This table covers 17 point defects in crystals that contain bromine. The columns give distance to the site's neighbours and maximum gap near the Fermi level, calculated with PBE+D3(BJ) using VASP 6.6.1.

```
crystal,crystal structure,defect,mean distance to neighbours (Å),max. gap near the Fermi level (eV)
Rb3KSe2Br6Cl6,R3m,"Pt-doped, cell of 36 atoms",2.42,1.66
PdBr2,C2/c,4.17% Te,2.52,0.20
Sb4S4I3Br,Pm,"Cl-doped, cell of 24 atoms",2.85,1.32
BiSbSe2Br2,P2_1/m,"As-doped, cell of 24 atoms",2.73,0.81
Ti2BrN2Cl,R3m,"Se-doped, cell of 24 atoms",2.81,0.54
AuBr,I4_1/amd,25% Cd,2.86,0.22
In2PBr,Pmn2_1,"Cl-doped, cell of 32 atoms",2.63,0.26
Al2Se2BrCl,Pmm2,"6.25% Sb, −1.2% biaxial strain in the (001) plane",2.68,0.53
MgCdI2Br2,Pmm2,"Se-doped, cell of 24 atoms",2.60,1.88
LiInI2Br2,P2/m,"Sn-doped, cell of 24 atoms",2.93,1.35
NiBr2,R-3m,8.33% In,2.68,0.68
HgIBr,P-4m2,12.5% Te,2.71,0.42
BiSBr,Pnma,"Pb-doped, cell of 24 atoms",2.91,1.80
BeBr2,Ibam,"B-doped, cell of 30 atoms",2.23,2.85
BiBr3,P-31m,16.7% Te,3.02,1.21
SbBr3,R-3,"Cd-doped, cell of 32 atoms",2.79,2.42
TiBr4,C2/c,6.25% S,2.19,0.91
```

Knowing the distance to the site's neighbours of a crystal here says little about its maximum gap near the Fermi level. The largest maximum gap near the Fermi level belongs to B-doped BeBr2. The smallest belongs to PdBr2 with 4.17% Te.